Exercise: ionisation energy, minimum direct gap and electron affinity for a set of films that contain oxygen

The table below listed the ionisation energy, minimum direct gap and electron affinity of 14 films that contain oxygen, all calculated with HSEsol in the unnamed code. All crystal structures had been relaxed beforehand with PBEsol.

```
crystal               crystal structure                    film  ionisation energy (eV)  minimum direct gap (eV)  electron affinity (eV)
Ba6Sn3Pb3Se4O14(100)                  –  9 Å, Se at the surface                   6.892                     0.65                    6.27
InAgO2(11-20)                      R-3m                   9.8 Å                   5.849                     1.66                    4.19
Ti3S2O4(001)                          –   7 Å, S at the surface                   7.574                     2.00                    5.57
AlInCu2O4(10-10)                  P-3m1                  13.3 Å                   5.638                     2.12                    4.03
BaScIO2(100)                       Cmcm                  12.1 Å                   7.073                     3.04                    4.20
TiO2(001)                             –   7 Å, O at the surface                   7.206                     3.28                    4.27
ZrTiPb2O6(010)                     Amm2                  16.0 Å                   6.214                     3.42                    2.80
WTeO6(10-10)                        R-3                   5.9 Å                   9.835                     3.48                    6.38
HfTiO4(001)                     P-42_1m                  18.5 Å                   6.013                     4.03                    1.98
NbAlO4(010)                        Pnc2                   6.9 Å                   8.703                     4.26                    4.44
SiGeN2O(100)                       P2_1                   4.8 Å                   7.838                     4.28                    3.67
Mg3ZnO4(110)                     P4/mmm                   4.2 Å                   5.844                     4.35                    1.99
MgO(001)                      rock salt                  12.6 Å                   6.211                     5.08                    1.13
ZrO2(001)                          Pnma                  19.4 Å                   7.164                     5.45                    1.80
```

The minimum direct gap was largest for ZrO2(001) and smallest for Ba6Sn3Pb3Se4O14(100), with values of 5.45 eV and 0.65 eV. As a rule, though not without exceptions, the crystals with the larger minimum direct gap were those with the smaller electron affinity.

One exception was WTeO6(10-10). Its minimum direct gap of 3.48 eV was larger than the 1.66 eV of InAgO2(11-20), but its electron affinity of 6.38 eV was larger than the 4.19 eV of InAgO2(11-20). Likewise, NbAlO4(010) did not follow the pattern. Its minimum direct gap was 4.26 eV, larger than the 2.12 eV of AlInCu2O4(10-10), while its electron affinity was 4.44 eV and thus larger than the 4.03 eV found for AlInCu2O4(10-10). For ZrTiPb2O6(010) and WTeO6(10-10), the minimum direct gap hardly differed (3.42 eV against 3.48 eV), yet the electron affinity was 2.80 eV for the first and 6.38 eV for the second.